**Computed volume per atom, density and shear modulus across crystals that contain lithium**

Table of volume per atom, density and shear modulus, calculated with PET-OMAD-S+D3(BJ) in UPET 0.3.1, covering 7 crystals that contain lithium.

```
crystal      structure  volume per atom (Å³)  density (g/cm³)  shear modulus (GPa)
LiBr          wurtzite                23.176            3.111                 4.83
LiBr         rock salt                18.677            3.861                22.37
Li5AgCl6          C2/m                16.230            3.029                22.25
Na2Li2VInO6         Cm                13.759            3.235                12.69
LiInW2O8            P2                11.353            7.526                50.06
Li2BiAsO6           R3                10.639            6.146                38.57
Li2BiPO6            R3                 9.865            5.888                43.96
```

Of all entries, LiInW2O8 shows the highest shear modulus (50.06 GPa) and LiBr (wurtzite) the lowest (4.83 GPa). On the whole, crystals with a higher density also have a higher shear modulus, though not without exception. Compare LiBr (wurtzite) with Li5AgCl6: LiBr (wurtzite) has the higher density (3.111 g/cm³ against 3.029 g/cm³) but the lower shear modulus (4.83 GPa against 22.25 GPa).